For 9 crystals of three elements, mean nearest-neighbour distance and density of states near the Fermi level were calculated with PBE+D3(BJ) using GPAW. The results are given below.

```
crystal,mean nearest-neighbour distance (Å),DOS within 0.2 eV of the Fermi level (states/eV per atom)
NbPtS4 (C2/m),2.428,0.610
HfTeSe (P6_3mc),2.751,0.233
ZrVO4 (P-3m1),2.036,0.448
Re2SeS3 (Pm),2.408,0.278
B2TeS2 (P-3m1),2.048,0.284
InPN2 (P3m1),1.813,0.219
CuBiTe2 (P-4m2),2.930,0.080
ScVTe4 (P-6m2),2.799,0.543
TiTeS (P3m1),2.521,0.430
```

Within this set, mean nearest-neighbour distance does not follow density of states near the Fermi level in any clear way. CuBiTe2 has the largest mean nearest-neighbour distance, at 2.930 Å. InPN2 has the smallest, at 1.813 Å.